Here you will find calculated values of the minimum direct gap, formation energy and volume per atom for 11 crystals of two elements. The calculations were done with PBE in GPAW 26.7.0.

| crystal | structure | minimum direct gap (eV) | formation energy (eV/atom) | volume per atom (Å³) |
|---|---|---|---|---|
| SiC3 | P-4m2 | 1.77 | 0.423 | 8.083 |
| CO2 | P6_222 | 6.23 | -0.590 | 8.235 |
| Li3Sb | Fm-3m | 2.27 | -0.641 | 17.640 |
| BaC2 | R-3m | 2.24 | 0.077 | 19.555 |
| MgSe | rock salt | 2.43 | -1.242 | 20.844 |
| SnO2 | Pna2_1 | 2.27 | -1.316 | 21.591 |
| Si5Ge7 | P3 | 0.16 | 0.036 | 22.345 |
| SiGe2 | Pm | 0.63 | 0.027 | 22.675 |
| CdS | zinc blende | 1.04 | -0.661 | 25.880 |
| CdSe | zinc blende | 0.50 | -0.630 | 29.563 |
| InI | Cmcm | 1.38 | -0.582 | 39.025 |

In most cases, a crystal whose volume per atom is larger has a minimum direct gap that is smaller, although there are exceptions. MgSe and SiC3 go against this tendency. The volume per atom of MgSe (20.844 Å³) is larger than that of SiC3 (8.083 Å³), yet its minimum direct gap (2.43 eV) is larger than the minimum direct gap of SiC3 (1.77 eV). SiC3 and CO2 have nearly the same volume per atom (8.083 Å³ and 8.235 Å³), but clearly different values of the minimum direct gap: 1.77 eV and 6.23 eV. The 3 crystals that contain carbon have a mean volume per atom of 11.958 Å³, and the others one of 24.945 Å³. InI has the largest volume per atom in this set, 39.025 Å³, while SiC3 has the smallest, 8.083 Å³.